Calculations with r2SCAN in VASP 6.6.1 provided the minimum direct gap and ionisation energy of the 10 films that contain nitrogen collected in the following table. Structural relaxation preceded these calculations and was performed with PBEsol.

| crystal | crystal structure | film | minimum direct gap (eV) | ionisation energy (eV) |
|---|---|---|---|---|
| BN(11-20) | wurtzite | 10.2 Å | 4.9 | 6.94 |
| Ga2AsN(11-20) | P3m1 | 3.6 Å | 2.4 | 5.53 |
| AlBN2(11-20) | P3m1 | 5.7 Å | 2.8 | 5.26 |
| B2PN(11-20) | P3m1 | 7.2 Å | 1.5 | 5.00 |
| La2Si3N4O3(100) | P-42_1m | 11.7 Å | 2.3 | 4.15 |
| YSc3InN5(010) | Imm2 | 6.9 Å | 1.2 | 3.83 |
| ScN(001) | rock salt | 18.0 Å | 0.2 | 3.70 |
| Li4NCl(11-20) | R-3m | 5.4 Å | 1.8 | 3.03 |
| Li2ZrN2(10-11) | P-3m1 | 5.0 Å | 1.9 | 2.81 |
| Li4HN(001) | – | 10 Å, Li at the surface | 1.4 | 2.42 |

The minimum direct gap ranges from 0.2 eV for ScN(001) to 4.9 eV for BN(11-20). Crystals with a higher ionisation energy generally have a larger minimum direct gap as well, although the relation is not strict. One deviation concerns YSc3InN5(010) and Li2ZrN2(10-11). The ionisation energy is higher for YSc3InN5(010), at 3.83 eV against 2.81 eV, but the minimum direct gap of YSc3InN5(010), 1.2 eV, is smaller than that of Li2ZrN2(10-11), 1.9 eV. Another exception concerns ScN(001), whose ionisation energy of 3.70 eV is higher than the 2.42 eV of Li4HN(001), while its minimum direct gap of 0.2 eV is nonetheless smaller than the 1.4 eV of Li4HN(001). Among the crystals in the table, 3 contain boron. Their mean minimum direct gap is 3.1 eV, compared with 1.6 eV for the remainder.